Using VASP 6.6.1 with PBE+D3(BJ), the gap between filled and empty levels and defect formation energy were calculated for 14 point defects in crystals that contain sulfur. The table shows the results.

| crystal | crystal structure | defect | gap between filled and empty levels (eV) | defect formation energy (eV) |
|---|---|---|---|---|
| HfS2 | CdI2 type | Li interstitial, cell of 28 atoms | 0.00 | -1.83 |
| W2SeS3 | P3m1 | O interstitial, cell of 37 atoms | 0.36 | 0.89 |
| InS | P-6m2 | In vacancy (site 1 of 2), cell of 31 atoms | 0.00 | 2.79 |
| GeSnSe3S | P3m1 | Ge interstitial, cell of 25 atoms | 0.00 | -0.27 |
| Mo4TeSe4S3 | Cm | S-on-Se antisite (site 3 of 4), cell of 24 atoms | 0.62 | -0.49 |
| HfTiS4 | P-3m1 | Hf interstitial, cell of 25 atoms | 0.00 | -2.73 |
| WSeS | P-6m2 | S interstitial, cell of 25 atoms | 0.55 | 2.72 |
| HfSnS4 | P-3m1 | Sn-on-Hf antisite, cell of 24 atoms | 0.00 | 4.06 |
| HfSn2Se2S4 | P3m1 | Se-on-Sn antisite (next to 3 S and 3 Se), cell of 36 atoms | 0.64 | 1.74 |
| Ga2SeS | P-3m1 | S interstitial, cell of 33 atoms | 1.01 | 0.24 |
| TiSn2Se5S | P3m1 | S-on-Se antisite (site 4 of 5), cell of 36 atoms | 0.02 | -0.36 |
| SnSeS | P6_3mc | S interstitial, +1.6% biaxial strain in the (0001) plane, cell of 25 atoms | 0.00 | 0.94 |
| WMoSe2S2 | Pm | Mo-on-W antisite (next to 4 S and 2 Se), cell of 24 atoms | 0.76 | -0.26 |
| Ga4Se3S | P3m1 | H interstitial, +2% biaxial strain in the (0001) plane, cell of 33 atoms | 0.00 | 1.30 |

For these crystals, the defect formation energy does not follow the gap between filled and empty levels in any clear way. The Sn-on-Hf antisite in HfSnS4 has the highest defect formation energy in the table, 4.06 eV, and the Hf interstitial in HfTiS4 the lowest, -2.73 eV. Here the defects are treated as neutral, with their energies given for exchange of atoms with the pure elements.